Point defects in crystals that contain aluminium: gap between filled and empty levels, distance to the site's neighbours and change in volume per atom

The table below lists the gap between filled and empty levels, distance to the site's neighbours and change in volume per atom of 8 point defects in crystals that contain aluminium, all calculated with PBE in VASP.

```
crystal      crystal structure                                            defect  gap between filled and empty levels (eV)  mean distance to neighbours (Å)  change in volume (%)
AlGa2Sb3                    Cm                        Zn-doped, cell of 24 atoms                                     0.000                           2.6530                -0.559
AlGaIn2N4                   Pm                        Si-doped, cell of 32 atoms                                     0.000                           1.7944                -0.710
Al4GaSb2As3                R3m                        Be-doped, cell of 30 atoms                                     0.000                           2.3957                -2.126
ScAl2GaN4                   Pm  6.25% O, +1.6% biaxial strain in the (001) plane                                     0.000                           2.0497                 0.149
Al2GaInP4                P-4m2                                          6.25% Bi                                     1.049                           2.6518                 2.853
Al2AsP                   P-4m2                        Ga-doped, cell of 32 atoms                                     1.270                           2.4409                 0.036
Al3InN4                  Pm-3m                         Y-doped, cell of 32 atoms                                     1.775                           2.1892                 1.641
AlP                   wurtzite                        As-doped, cell of 36 atoms                                     1.931                           2.4522                 0.662
```

Crystals with a larger gap between filled and empty levels tend to have a larger change in volume per atom as well, though the trend is not strict. This does not hold for As-doped AlP and Al2GaInP4 with 6.25% Bi: the gap between filled and empty levels of As-doped AlP is larger (1.931 eV compared with 1.049 eV), but its change in volume per atom is smaller, 0.662 % against 2.853 %. For the 5 crystals that contain gallium, the mean gap between filled and empty levels is 0.210 eV. The rest of the table averages 1.659 eV.